### Table: outward shift of the neighbours, maximum atomic spin moment, gap between filled and empty levels and maximum shift of a host atom for point defects in crystals that contain magnesium

Below are 13 point defects in crystals that contain magnesium with their outward shift of the neighbours, maximum atomic spin moment, gap between filled and empty levels and maximum shift of a host atom, as calculated in VASP with r2SCAN.

| crystal | crystal structure | defect | mean outward shift of neighbours (Å) | max. spin moment of an atom (μB) | gap between filled and empty levels (eV) | max. shift of a host atom (Å) |
|---|---|---|---|---|---|---|
| K6MgO4 | P6_3mc | K-on-Mg antisite, cell of 44 atoms | 0.386 | 0.206 | 0.00 | 0.386 |
| MgZnCd2S4 | P3m1 | Zn vacancy, cell of 31 atoms | 0.163 | 0.360 | 0.17 | 0.283 |
| MgZnO2 | Pm | Zn vacancy (site 2 of 3), cell of 23 atoms | 0.213 | 0.459 | 0.10 | 0.245 |
| MgZn5O6 | R3 | Zn vacancy (site 2 of 3), cell of 23 atoms | 0.206 | 0.327 | 0.00 | 0.220 |
| Mg2Zn3O5 | Cm | Zn vacancy (site 2 of 3), cell of 29 atoms | 0.214 | 0.297 | 0.00 | 0.220 |
| MgZn3O4 | Pmm2 | Zn vacancy (site 2 of 2), cell of 31 atoms | 0.176 | 0.283 | 0.00 | 0.185 |
| Mg2GeO4 | spinel | Mg vacancy, cell of 27 atoms | 0.117 | 0.331 | 0.00 | 0.162 |
| Mg5ZnO6 | C2/m | Mg vacancy (site 3 of 3), cell of 23 atoms | 0.108 | 0.254 | 0.00 | 0.142 |
| MgO | rock salt | Mg vacancy, cell of 31 atoms | 0.096 | 0.177 | 0.00 | 0.096 |
| MgCr2O4 | spinel | Mg-on-Cr antisite, cell of 28 atoms | 0.066 | 2.877 | 0.00 | 0.084 |
| Mg2FeH6 | Fm-3m | Mg vacancy, cell of 35 atoms | 0.073 | 0.574 | 0.00 | 0.080 |
| MgSnP2 | I-42d | Sn vacancy, cell of 31 atoms | -0.034 | 0.216 | 0.00 | 0.074 |
| MgMnO2 | C2/m | Mn-on-Mg antisite, cell of 32 atoms | 0.059 | 4.484 | 2.07 | 0.062 |

The K-on-Mg antisite in K6MgO4 comes out with the largest outward shift of the neighbours, at 0.386 Å, while the Sn vacancy in MgSnP2 has the smallest outward shift of the neighbours, at -0.034 Å. On the whole, the maximum shift of a host atom and the outward shift of the neighbours go up together: a larger maximum shift of a host atom tends to come with a larger outward shift of the neighbours. The trend breaks for the Zn vacancy in MgZnCd2S4 and the Zn vacancy in Mg2Zn3O5. The Zn vacancy in MgZnCd2S4 has a maximum shift of a host atom of 0.283 Å and the Zn vacancy in Mg2Zn3O5 one of 0.220 Å, yet the outward shift of the neighbours is 0.163 Å for the Zn vacancy in MgZnCd2S4 and 0.214 Å for the Zn vacancy in Mg2Zn3O5, so smaller for the Zn vacancy in MgZnCd2S4. The mean outward shift of the neighbours is 0.164 Å for the 10 crystals that contain oxygen and 0.067 Å for all other crystals in the table.